This brief records the density of states near the Fermi level and outward shift of the neighbours calculated for 13 point defects in crystals that contain nitrogen. All values came from PBE calculations run in the unnamed plane-wave code.

| crystal | crystal structure | defect | DOS within 0.4 eV of the Fermi level (states/eV per atom) | mean outward shift of neighbours (Å) |
|---|---|---|---|---|
| MnFe7N2 | P4/mmm | N vacancy, cell of 39 atoms | 1.017 | −0.099 |
| Ti2Mo2CN | I-4m2 | Ti vacancy, cell of 29 atoms | 0.627 | −0.048 |
| HfN | rock salt | N vacancy, cell of 31 atoms | 0.330 | −0.013 |
| TiMo7N8 | P3m1 | Mo vacancy (site 1 of 3), cell of 31 atoms | 0.453 | 0.002 |
| Ta5NbN3 | Cm | Nb-on-Ta antisite (site 3 of 3), cell of 27 atoms | 0.381 | 0.010 |
| NbAlN2 | P-3m1 | Nb vacancy, +2.4% biaxial strain in the (0001) plane, cell of 35 atoms | 0.228 | 0.030 |
| Nb3CN2 | Amm2 | C vacancy, cell of 29 atoms | 0.358 | 0.035 |
| ZrTi7N4 | Amm2 | Ti vacancy (site 2 of 4), cell of 23 atoms | 0.644 | 0.040 |
| TaW2N3 | P-6m2 | Ta vacancy, cell of 23 atoms | 0.316 | 0.077 |
| Hf3TiC2N2 | P4mm | C vacancy (next to 5 Hf and 1 Ti), cell of 31 atoms | 0.308 | 0.083 |
| ZrHf5N6 | P-62m | Hf vacancy (site 2 of 2), cell of 35 atoms | 0.257 | 0.105 |
| Zr4HfC2N3 | Cm | Zr vacancy (site 3 of 4), cell of 29 atoms | 0.214 | 0.114 |
| Ta2NbCN2 | Pm | Ta vacancy (3-fold site), cell of 35 atoms | 0.289 | 0.137 |

The outward shift of the neighbours mostly fell as the density of states near the Fermi level rose across the table. The Ti vacancy in ZrTi7N4 (density of states near the Fermi level 0.644 states/eV per atom, outward shift of the neighbours 0.040 Å) and the N vacancy in HfN (density of states near the Fermi level 0.330 states/eV per atom, outward shift of the neighbours −0.013 Å) did not fit: the crystal with the higher density of states near the Fermi level had the larger outward shift of the neighbours. The mean outward shift of the neighbours was 0.086 Å for the 3 crystals that contain zirconium and 0.021 Å for all other entries. The Ta vacancy in Ta2NbCN2 had the largest outward shift of the neighbours, at 0.137 Å, and the N vacancy in MnFe7N2 the smallest, at −0.099 Å.